We calculated the mean nearest-neighbour distance, minimum optical phonon frequency and maximum zone-centre phonon frequency without LO shift of 7 crystals that contain magnesium with MACE-MPA-0, using MACE, and collected the results in the table below.

| crystal | mean nearest-neighbour distance (Å) | min. optical phonon at Γ (cm⁻¹) | max. phonon at Γ, no LO shift (cm⁻¹) |
|---|---|---|---|
| Sr2MgBiO6 (Fm-3m) | 2.235 | -173 | 667 |
| MgSc2Al (Heusler) | 3.015 | 194 | 262 |
| MgIn2GeO6 (P-6m2) | 1.989 | 65 | 731 |
| Mg3Cu8Pd (P-4m2) | 2.581 | 63 | 298 |
| Mg2SeS (P4/mmm) | 2.682 | 89 | 254 |
| LaMg2Al3 (P6/mmm) | 2.910 | 83 | 357 |
| Mg4As2O9 (P-3) | 1.899 | 62 | 717 |

- As a rule, a higher maximum zone-centre phonon frequency without LO shift comes with a smaller mean nearest-neighbour distance here, with some exceptions.
- MgSc2Al and Mg2SeS are an exception. MgSc2Al has a higher maximum zone-centre phonon frequency without LO shift than Mg2SeS (262 cm⁻¹ and 254 cm⁻¹), but a larger mean nearest-neighbour distance (3.015 Å and 2.682 Å).
- The largest mean nearest-neighbour distance belongs to MgSc2Al (3.015 Å), the smallest mean nearest-neighbour distance to Mg4As2O9 (1.899 Å).

The table lists imaginary frequencies as negative numbers. A structure with one of them is not stable in this form.